# Carbon vacancies compared by density of states near the Fermi level and maximum shift of a host atom

Each of the 10 carbon vacancies in the table has its density of states near the Fermi level and maximum shift of a host atom listed, as calculated with PBE in VASP 6.6.1.

| crystal | crystal structure | defect | DOS within 0.4 eV of the Fermi level (states/eV per atom) | max. shift of a host atom (Å) |
|---|---|---|---|---|
| ZrTa2C3 | Pmmm | C vacancy (site 4 of 4), cell of 23 atoms | 0.268 | 0.2 |
| Ga2CO | P3m1 | C vacancy, cell of 35 atoms | 0.044 | 0.4 |
| TaNb2WC2 | P3m1 | C vacancy (next to 3 Nb and 3 W), cell of 23 atoms | 0.569 | 0.0 |
| TiTa2C3 | P-3m1 | C vacancy (next to 6 Ta), cell of 23 atoms | 0.333 | 0.0 |
| Hf4CN3 | Pm-3m | C vacancy, cell of 31 atoms | 0.320 | 0.1 |
| Zr2HfCN2 | Immm | C vacancy, cell of 29 atoms | 0.286 | 0.1 |
| HfTaAlC | P-3m1 | C vacancy (next to 6 Ta), cell of 31 atoms | 0.452 | 0.0 |
| Zr3NbC4 | R-3m | C vacancy (next to 3 Nb and 3 Zr), cell of 31 atoms | 0.263 | 0.1 |
| Hf7TiC4N4 | Pmm2 | C vacancy (next to 4 Hf and 2 Ti), cell of 31 atoms | 0.260 | 0.2 |
| TiMoC2 | R-3m | C vacancy, cell of 27 atoms | 0.382 | 0.1 |

The density of states near the Fermi level and the maximum shift of a host atom tend to move in opposite directions: a higher density of states near the Fermi level usually comes with a smaller maximum shift of a host atom. The tendency does not hold for the C vacancy in ZrTa2C3 and the C vacancy in Zr3NbC4. The density of states near the Fermi level of the C vacancy in ZrTa2C3 is higher, at 0.268 states/eV per atom against 0.263 states/eV per atom, but its maximum shift of a host atom is larger: 0.2 Å against 0.1 Å. The density of states near the Fermi level ranges from 0.044 states/eV per atom for the C vacancy in Ga2CO up to 0.569 states/eV per atom for the C vacancy in TaNb2WC2.